**Formation energy, mean nearest-neighbour distance and degree of spin polarisation near the Fermi level across a set of crystals that contain niobium**

For 14 crystals that contain niobium, the table gives formation energy, mean nearest-neighbour distance and degree of spin polarisation near the Fermi level as calculated with PBE in VASP. The mean atomic mass needs no calculation of the crystal, since the formula fixes it.

| crystal | formation energy (eV/atom) | mean nearest-neighbour distance (Å) | mean atomic mass (u) | degree of spin polarisation (%) |
|---|---|---|---|---|
| TiNbO4 (P-4m2) | −2.6741 | 1.9645 | 34 | 89.5 |
| NbCrO4 (Cmmm) | −2.3726 | 1.9934 | 35 | 93.2 |
| Ca2NbRuO6 (P4/mmm) | −2.3340 | 2.1060 | 37 | 48.5 |
| NbMn2AlS6 (R3) | −0.7684 | 2.4082 | 42 | 84.8 |
| NbCrC2 (R-3m) | −0.2179 | 2.1353 | 42 | 29.2 |
| NbRuO4 (Cmmm) | −1.8431 | 2.0135 | 43 | 44.6 |
| TiNbS4 (P-4m2) | −0.7824 | 2.4459 | 45 | 92.4 |
| ZrNbCrN3 (I4mm) | −1.0475 | 2.0896 | 46 | 3.5 |
| Nb2CrN3 (I4/mmm) | −0.8133 | 2.1099 | 47 | 23.0 |
| Nb3CrN4 (R-3m) | −0.8472 | 2.1592 | 48 | 1.6 |
| Nb2CrWN4 (P-3m1) | −0.7094 | 2.1649 | 60 | 4.3 |
| HfNbCrN3 (I4mm) | −1.0765 | 2.0862 | 61 | 7.4 |
| NbCrW3N5 (P3m1) | −0.3627 | 2.1602 | 77 | 27.8 |
| TaNbMnMo3 (R3m) | 0.0283 | 2.7300 | 103 | 23.1 |

Crystals with a higher mean atomic mass mostly have a lower degree of spin polarisation near the Fermi level, though not without exceptions. Against the trend, the degree of spin polarisation near the Fermi level of NbCrW3N5 (27.8 %) is higher than that of ZrNbCrN3 (3.5 %), even though the mean atomic mass of NbCrW3N5 is higher, 77 u against 46 u. The same kind of exception occurs for TaNbMnMo3 against Nb3CrN4. With 103 u, TaNbMnMo3 has the higher mean atomic mass of the two (48 u for Nb3CrN4), while its degree of spin polarisation near the Fermi level of 23.1 % is higher than the 1.6 % of Nb3CrN4. With 93.2 %, NbCrO4 has the highest degree of spin polarisation near the Fermi level in the table, while Nb3CrN4 has the lowest, 1.6 %.

Caution: some of these crystals exist only on paper, and calculations like these cannot tell whether all of them can be made.